## Exercise: elastic constant C11, Young's modulus, effective electron mass and bulk modulus for crystals that contain indium

Below are 9 crystals that contain indium. For each one the elastic constant C11, Young's modulus, effective electron mass and bulk modulus were calculated with LDA, using SIESTA.

| crystal | C11 (GPa) | Young's modulus (GPa) | electron mass (mₑ) | bulk modulus (GPa) |
|---|---|---|---|---|
| LiIn3P2Te2 (P-4m2) | 86 | 44 | 0.09 | 45 |
| In2O3 (R-3c) | 298 | 172 | 0.15 | 175 |
| In3BiO6 (R3) | 266 | 145 | 0.77 | 153 |
| YSc2InN4 (I-4m2) | 361 | 324 | 0.26 | 198 |
| GaInN2 (P3m1) | 252 | 185 | 0.07 | 158 |
| In2SeS (P-6m2) | 75 | 45 | 0.07 | 35 |
| GaInP2 (P-4m2) | 141 | 107 | 0.08 | 77 |
| In4Se3S (P3m1) | 72 | 44 | 0.06 | 34 |
| In2SeS (P-3m1) | 73 | 43 | 0.08 | 33 |

There is a trend. A larger effective electron mass tends to go with a higher elastic constant C11. LiIn3P2Te2 has a larger effective electron mass than GaInN2 (0.09 mₑ against 0.07 mₑ). Yet its elastic constant C11 is lower: 86 GPa against 252 GPa. The effective electron mass ranges from 0.06 mₑ for In4Se3S to 0.77 mₑ for In3BiO6.